## Crystals of space group P-6m2 compared by elastic constant C12, mean nearest-neighbour distance and elastic constant C44

The rows hold 8 crystals of space group P-6m2. Their elastic constant C12, mean nearest-neighbour distance and elastic constant C44 are calculated values, obtained with PET-OMat-S in UPET.

| crystal | C12 (GPa) | mean nearest-neighbour distance (Å) | C44 (GPa) |
|---|---|---|---|
| Sr3BiP | 30.5 | 3.070 | 8.6 |
| MgPb3 | 43.2 | 3.340 | 2.8 |
| Mn2CdSb | 46.4 | 2.760 | 36.0 |
| V3Mn3SnPb | 69.4 | 2.529 | 58.0 |
| Mn6GaBi | 71.5 | 2.546 | 39.8 |
| Co2BiP | 101.1 | 2.400 | 3.4 |
| Mn3Pt2Re3 | 195.4 | 2.589 | 126.7 |
| TaMo5N6 | 202.6 | 2.189 | 119.2 |

The mean nearest-neighbour distance of MgPb3 is the largest here, at 3.340 Å. That of TaMo5N6 is the smallest, at 2.189 Å. Elastic constant C12 and mean nearest-neighbour distance run in opposite directions, as a rule. A higher elastic constant C12 mostly comes with a smaller mean nearest-neighbour distance. Compare Mn3Pt2Re3 with V3Mn3SnPb. The elastic constant C12 is 195.4 GPa for Mn3Pt2Re3 and 69.4 GPa for V3Mn3SnPb. The mean nearest-neighbour distance is 2.589 Å and 2.529 Å. So Mn3Pt2Re3 has the higher elastic constant C12 and yet the larger mean nearest-neighbour distance.